Calculated values of density and volume per atom are reported here for 8 crystals of space group Fm-3m. They were obtained with SIESTA at the PBE level. The mean atomic mass is fixed by the chemical formula and is therefore not a result of the calculations.

```
crystal    density (g/cm³)  mean atomic mass (u)  volume per atom (Å³)
NbVIr6               18.48                 162.1                  14.6
NaSr2OsS6             4.13                  58.1                  23.4
K2SnBr6               3.51                  75.1                  35.5
Ba2TiSnO6             6.40                  53.7                  13.9
BaZr3                 6.39                 102.8                  26.7
NaAu3                13.59                 153.5                  18.8
K2AuPCl6              3.19                  51.9                  27.1
Cu3Ir                12.44                  95.7                  12.8
```

Crystals with a higher density generally have a smaller volume per atom, although the trend is not without exceptions. NbVIr6 and Cu3Ir provide a counterexample. The density of NbVIr6 is higher (18.48 g/cm³ against 12.44 g/cm³), but the volume per atom of NbVIr6 is larger (14.6 Å³ against 12.8 Å³). The mean atomic mass is 162.1 u for NbVIr6 and 95.7 u for Cu3Ir. This difference outweighs the larger volume per atom of NbVIr6, which is why NbVIr6 is the denser crystal, density being the ratio of mean atomic mass to volume per atom. Ba2TiSnO6 (6.40 g/cm³) and BaZr3 (6.39 g/cm³) differ little in density. Their volumes per atom, 13.9 Å³ and 26.7 Å³, are however clearly distinct.